# Films that contain zirconium: density of states near the Fermi level and work function

This table gives 18 films that contain zirconium with their density of states near the Fermi level and work function, calculated in SIESTA with WC. Before these runs, each structure was relaxed with PBEsol.

| crystal | crystal structure | film | DOS within 0.2 eV of the Fermi level (states/eV per atom) | work function (eV) |
|---|---|---|---|---|
| ZrCuSi2(100) | P4/nmm | 3.7 Å | 0.7 | 4.5 |
| ZrB2(11-20) | – | 8 Å, Zr at the surface | 0.4 | 3.8 |
| Sc2Zr3(11-20) | – | 8 Å, Sc at the surface | 1.3 | 2.2 |
| Sc2Zr3B10(11-20) | – | 8 Å, Sc at the surface | 0.4 | 3.5 |
| Zr2HfN3(10-10) | P-3m1 | 8.3 Å | 0.5 | 3.4 |
| Zr3Hf2(11-20) | – | 8 Å, Hf at the surface | 1.2 | 2.7 |
| CsZrBr3(10-10) | P6_3/mmc | 20.7 Å | 0.5 | 2.5 |
| ZrTa2C3(10-10) | P-3m1 | 5.5 Å | 0.5 | 4.2 |
| ZrN(001) | rock salt | 6.8 Å | 0.3 | 2.2 |
| ZrCuSiAs(100) | P4/nmm | 3.6 Å | 0.7 | 4.7 |
| Zr3Hf2B10(11-20) | – | 8 Å, Hf at the surface | 0.4 | 4.1 |
| ZrCo2Si2(100) | I4/mmm | 7.4 Å | 1.0 | 4.3 |
| ZrCo6Si6(10-11) | P6/mmm | 11.0 Å | 0.6 | 4.9 |
| Zr4CN(100) | Cmmm | 7.6 Å | 0.8 | 3.0 |
| ZrWC2(11-20) | P-6m2 | 4.6 Å | 0.8 | 3.2 |
| Zr3Nb2(11-20) | – | 8 Å, Nb at the surface | 1.4 | 3.7 |
| ZrPtSi2(100) | Pmn2_1 | 6.1 Å | 0.5 | 4.2 |
| RbZrFeAs2(100) | I-4m2 | 8.4 Å | 0.5 | 3.1 |

Work function averages 4.5 eV over the 5 crystals that contain silicon and 3.2 eV over the remaining ones. Between density of states near the Fermi level and work function the table shows no evident link.